For each of 16 crystals that contain lanthanum, the table gives the Young's modulus, elastic constant C11, elastic constant C13 and mean nearest-neighbour distance, computed with SevenNet-l3i5 using the SevenNet 0.13.0 code. Not all of these crystals have necessarily been made, and calculations like these cannot show whether they can be. Some exist only in theory.

| crystal | structure | Young's modulus (GPa) | C11 (GPa) | C13 (GPa) | mean nearest-neighbour distance (Å) |
|---|---|---|---|---|---|
| LaAl2Pb2 | P-3m1 | 41.2 | 70.95 | 34 | 2.950 |
| La3Pd2 | R-3 | 10.6 | 51.51 | 41 | 3.008 |
| La2ZrPbO6 | R-3 | 99.4 | 175.45 | 42 | 2.224 |
| La2MnFeSi2 | P-4m2 | 71.2 | 117.00 | 45 | 2.587 |
| La2AlFeO6 | P4/mmm | 209.3 | 229.90 | 51 | 2.067 |
| LaAl2B | P6_222 | 48.7 | 133.76 | 53 | 2.426 |
| LaMnZn2 | P4/mmm | 66.6 | 59.13 | 55 | 2.776 |
| LaCo2C2 | I4/mmm | 125.3 | 278.67 | 72 | 2.156 |
| La2YAlO6 | R-3 | 140.0 | 248.33 | 84 | 2.068 |
| LaGa3B4O12 | R32 | 144.5 | 295.95 | 95 | 1.521 |
| RbLaHf2O6 | P4/mmm | 228.1 | 301.44 | 96 | 2.230 |
| LaTi2TaO8 | I-4m2 | 79.1 | 262.74 | 104 | 1.899 |
| La2MgSiO6 | P4/mmm | 252.7 | 291.47 | 116 | 2.000 |
| LaScAl2O6 | P4/mmm | 240.1 | 297.21 | 132 | 2.013 |
| LaYAl2O6 | P4/mmm | 289.2 | 316.42 | 137 | 2.036 |
| LaAl2BiO6 | P4/mmm | 280.9 | 306.06 | 149 | 2.059 |

As a loose trend, the mean nearest-neighbour distance is smaller in those crystals whose elastic constant C13 is higher. The comparison of LaAl2BiO6 with LaGa3B4O12 goes against the trend. With 149 GPa to 95 GPa, LaAl2BiO6 has the higher elastic constant C13, but with 2.059 Å to 1.521 Å, its mean nearest-neighbour distance is the larger of the two. Another pair that goes against the trend is LaMnZn2 and La2ZrPbO6. Although LaMnZn2 has a higher elastic constant C13 (55 GPa, against 42 GPa for La2ZrPbO6), its mean nearest-neighbour distance is larger: 2.776 Å as opposed to 2.224 Å. La3Pd2 has the largest mean nearest-neighbour distance in the table, 3.008 Å, and LaGa3B4O12 the smallest mean nearest-neighbour distance, 1.521 Å. A similar elastic constant C13 need not mean a similar mean nearest-neighbour distance. LaGa3B4O12 and RbLaHf2O6 are all but level on elastic constant C13, at 95 GPa and 96 GPa, but their mean nearest-neighbour distance comes to 1.521 Å and 2.230 Å respectively.